Calculated mean nearest-neighbour distance, maximum zone-centre phonon frequency without LO shift and formation energy of crystals that contain antimony

For 20 crystals that contain antimony, the mean nearest-neighbour distance, maximum zone-centre phonon frequency without LO shift and formation energy were calculated with PET-OMat-S in UPET and are given in the table.

| crystal | structure | mean nearest-neighbour distance (Å) | max. phonon at Γ, no LO shift (cm⁻¹) | formation energy (eV/atom) |
|---|---|---|---|---|
| K4ZnSb2 | C222_1 | 3.132 | 281.53 | -0.429 |
| BiSb | R3m | 3.036 | 144.91 | 0.017 |
| Eu2MnCrSb4 | Imm2 | 2.987 | 192.23 | -0.445 |
| AlGaBi4Sb6 | Pm | 2.873 | 252.18 | 0.064 |
| AgAu4Sb | P-6m2 | 2.796 | 133.39 | 0.024 |
| Li6CoSb2 | P-62m | 2.771 | 377.80 | -0.178 |
| Ga2InSb3 | P3m1 | 2.721 | 200.71 | -0.113 |
| Al2Ga3Bi2Sb3 | R3m | 2.715 | 303.81 | -0.042 |
| Ga2In3Sb4As | R3m | 2.704 | 228.18 | -0.132 |
| Al5InSb4As2 | Cm | 2.593 | 344.77 | -0.213 |
| Ga2SbAs | P-4m2 | 2.566 | 230.70 | -0.210 |
| MnCoSb6 | C2/m | 2.564 | 259.36 | -0.083 |
| Mn2AlSb | P2_1 | 2.556 | 334.56 | -0.018 |
| Al4InSb4N | R3m | 2.489 | 687.84 | 0.017 |
| Ga2InSbP2 | Imm2 | 2.474 | 336.87 | -0.223 |
| Ga8Sb3As4N | P3m1 | 2.450 | 549.32 | -0.102 |
| Ta3SbS10 | P4mm | 2.334 | 496.79 | -0.288 |
| In2B5Sb5P2 | Cm | 2.224 | 644.70 | 0.356 |
| GaSbAsN | I2_12_12_1 | 2.217 | 595.38 | 0.144 |
| AlIn2SbN2 | Imm2 | 2.186 | 631.85 | -0.023 |

The formation energy ranges from -0.445 eV/atom for Eu2MnCrSb4 to 0.356 eV/atom for In2B5Sb5P2. The table shows no clear relation between the formation energy and the mean nearest-neighbour distance.